## Maximum shift of a host atom and gap between filled and empty levels computed for point defects in crystals that contain tin

The table lists the maximum shift of a host atom and gap between filled and empty levels of 10 point defects in crystals that contain tin, calculated with PBE in VASP 6.6.1.

| crystal | crystal structure | defect | max. shift of a host atom (Å) | gap between filled and empty levels (eV) |
|---|---|---|---|---|
| Sn3N4 | P6_3/m | N vacancy (site 2 of 2), cell of 27 atoms | 0.1 | 0.000 |
| SiGe2Sn | Cm | Si-on-Sn antisite (site 2 of 3), cell of 36 atoms | 0.2 | 0.000 |
| Si4SnC5 | Imm2 | Si-on-C antisite (next to 3 Si), cell of 30 atoms | 0.3 | 0.505 |
| MgSnP2 | I-42d | P vacancy, cell of 31 atoms | 0.4 | 0.000 |
| SnS2 | – | Sn-on-S antisite, sheet, cell of 36 atoms | 0.7 | 0.637 |
| Si4Ge3Sn | Cm | Sn-on-Si antisite (next to 2 Ge and 2 Si), cell of 32 atoms | 0.2 | 0.107 |
| GeSnO4 | Cmmm | Ge vacancy, cell of 23 atoms | 0.3 | 0.000 |
| Ge3SnO8 | Cmmm | Ge vacancy (site 1 of 2), cell of 23 atoms | 0.1 | 0.000 |
| LiSn2SbO6 | R3 | Sn vacancy (site 2 of 2), cell of 29 atoms | 0.9 | 0.590 |
| Ba2ZrSnO6 | I4/m | Ba interstitial, cell of 31 atoms | 0.6 | 0.034 |

The 4 crystals that contain germanium have a mean gap between filled and empty levels of 0.027 eV, the others a mean of 0.294 eV. There is a tendency for the maximum shift of a host atom to be larger when the gap between filled and empty levels is larger. The tendency does not hold for the Sn-on-Si antisite in Si4Ge3Sn and the P vacancy in MgSnP2. Although the Sn-on-Si antisite in Si4Ge3Sn has a larger gap between filled and empty levels (0.107 eV against 0.000 eV), its maximum shift of a host atom of 0.2 Å is smaller than the 0.4 Å of the P vacancy in MgSnP2.